**Computed minimum direct gap and formation energy across crystals of space group P4mm**

For 9 crystals of space group P4mm, the minimum direct gap and formation energy shown below come from calculations with PBE, run in GPAW 26.7.0. No calculation was needed for the mean atomic mass, which the formula determines.

| crystal | mean atomic mass (u) | minimum direct gap (eV) | formation energy (eV/atom) |
|---|---|---|---|
| CsY2AsC | 80 | 0.43 | -0.379 |
| BaZrSnPbO6 | 65 | 2.53 | -2.322 |
| RbNaHI | 59 | 3.62 | -0.792 |
| SrZrO3 | 45 | 3.70 | -3.265 |
| K2TaNbO6 | 45 | 2.40 | -2.591 |
| ScAlIn2N4 | 45 | 0.79 | -0.477 |
| Mg2CdSnO4 | 43 | 0.94 | -1.592 |
| SrTiO3 | 37 | 2.40 | -3.121 |
| CaZrO3 | 36 | 3.97 | -3.203 |

By and large, the larger the minimum direct gap, the lower the formation energy. RbNaHI and K2TaNbO6 go against this tendency. RbNaHI has the larger minimum direct gap (3.62 eV against 2.40 eV), yet its formation energy is higher than that of K2TaNbO6: -0.792 eV/atom compared with -2.591 eV/atom. The 6 crystals that contain oxygen have a mean formation energy of -2.682 eV/atom, the others one of -0.549 eV/atom. Looking at formation energy alone, CsY2AsC leads with -0.379 eV/atom, and SrZrO3 trails with -3.265 eV/atom. A word of caution: calculations like these do not show that each crystal can be made, and some have never existed outside of paper.